Calculated values of ionisation energy and minimum direct gap are given below for 13 films with (11-20) faces. All were obtained with revPBE+D3(BJ) using VASP 6.6.1. All crystal structures had first been relaxed with PBE before the values were calculated.

```
crystal	crystal structure	film	ionisation energy (eV)	minimum direct gap (eV)
MgZnSeS(11-20)	P3m1	6.0 Å	6.001	2.783
MgCdSeS(11-20)	R3m	8.4 Å	6.084	2.272
Zn2SeS(11-20)	R3m	7.9 Å	5.813	2.217
Cd2SeS(11-20)	P3m1	6.4 Å	5.847	1.940
AlGaInAs3(11-20)	P3m1	4.2 Å	5.245	1.844
AlBAs2(11-20)	R3m	3.7 Å	5.419	1.512
AlInAs2(11-20)	R3m	8.4 Å	5.087	1.306
GaAlAs2(11-20)	R3m	12.2 Å	5.045	1.210
Ge3Sn(11-20)	R3m	6.4 Å, H-capped	4.596	1.202
In2SbP(11-20)	R3m	8.9 Å	4.764	0.914
AlGaCu2O4(11-20)	P-3m1	7.4 Å	4.583	0.913
GaIn2SbAs2(11-20)	P3m1	6.6 Å	4.720	0.738
CaAl2Ge2(11-20)	P-3m1	8.4 Å	3.761	0.586
```

The minimum direct gap is mostly larger where the ionisation energy is higher. This tendency is not followed by MgCdSeS(11-20) and MgZnSeS(11-20). Although MgCdSeS(11-20) has the higher ionisation energy (6.084 eV against 6.001 eV), its minimum direct gap is smaller (2.272 eV against 2.783 eV). Among the crystals listed, MgZnSeS(11-20) has the largest minimum direct gap, at 2.783 eV, and CaAl2Ge2(11-20) the smallest, at 0.586 eV. Averaged over the 4 crystals that contain sulfur, the minimum direct gap is 2.303 eV. For the other crystals the average is 1.136 eV.